### Calculated minimum direct gaps of crystals of space group C222_1

Calculations with r2SCAN in VASP provided the minimum direct gaps for the 6 crystals of space group C222_1 in the following table. Before these calculations, all structures had been relaxed with PBEsol. Mean atomic masses were obtained from the formulas, not from the calculations.

| crystal | minimum direct gap (eV) | mean atomic mass (u) |
|---|---|---|
| SnO2 | 2.8 | 50.2 |
| Ga2InN3 | 1.2 | 49.4 |
| Na2ZnSnO4 | 2.2 | 36.8 |
| GeO2 | 4.2 | 34.9 |
| TaAl3O7 | 3.5 | 34.0 |
| SiO2 | 6.3 | 20.0 |

The minimum direct gap ranges from 1.2 eV for Ga2InN3 to 6.3 eV for SiO2. Where the minimum direct gap is larger, the mean atomic mass is in most cases lower. For SnO2 and Ga2InN3, the tendency is reversed. Although SnO2 has the larger minimum direct gap (2.8 eV against 1.2 eV), its mean atomic mass of 50.2 u is higher than that of Ga2InN3, 49.4 u.